Computed surface energy, density of states near the Fermi level, work function and net spin moment per atom for a set of films that contain manganese

Below are 9 films that contain manganese. For each one, GPAW calculations at the PBE level give the surface energy, density of states near the Fermi level, work function and net spin moment per atom shown.

```
crystal         crystal structure    film  surface energy (J/m²)  DOS within 0.2 eV of the Fermi level (states/eV per atom)  work function (eV)  net moment per atom (μB)
NbMnGe4(100)                 C2/m   4.2 Å                    0.9                                                      0.747               4.542                       0.5
MnNiTe2(10-10)              P-3m1  10.5 Å                    0.4                                                      0.567               4.686                       0.9
MnFeO2(001)              I4_1/amd   4.5 Å                    0.4                                                      0.507               3.494                       2.1
MnTe2(001)                  Fd-3m   8.2 Å                    0.3                                                      0.417               4.894                       1.0
TaMnSi4(100)                 C2/m   7.8 Å                    1.5                                                      0.643               4.540                       0.2
MgMn2Ir(100)                 Ama2   4.5 Å                    1.4                                                      0.971               4.057                       2.1
LaMn2Ge2(101)              I4/mmm   3.8 Å                    1.4                                                      0.869               4.482                       1.3
Mn3Si(110)                  Fm-3m   6.0 Å                    2.7                                                      1.165               4.654                       1.0
MnSb(10-10)             NiAs type  14.2 Å                    0.8                                                      0.588               4.571                       1.6
```

Sort the table by surface energy, and the density of states near the Fermi level mostly increases along with it. Compare TaMnSi4(100) and MgMn2Ir(100): the surface energy is 1.5 J/m² for TaMnSi4(100) and 1.4 J/m² for MgMn2Ir(100), while the density of states near the Fermi level is 0.643 states/eV per atom and 0.971 states/eV per atom. So TaMnSi4(100) has the higher surface energy but a lower density of states near the Fermi level. Mn3Si(110) has the highest density of states near the Fermi level in the table, 1.165 states/eV per atom, and MnTe2(001) has the lowest, 0.417 states/eV per atom.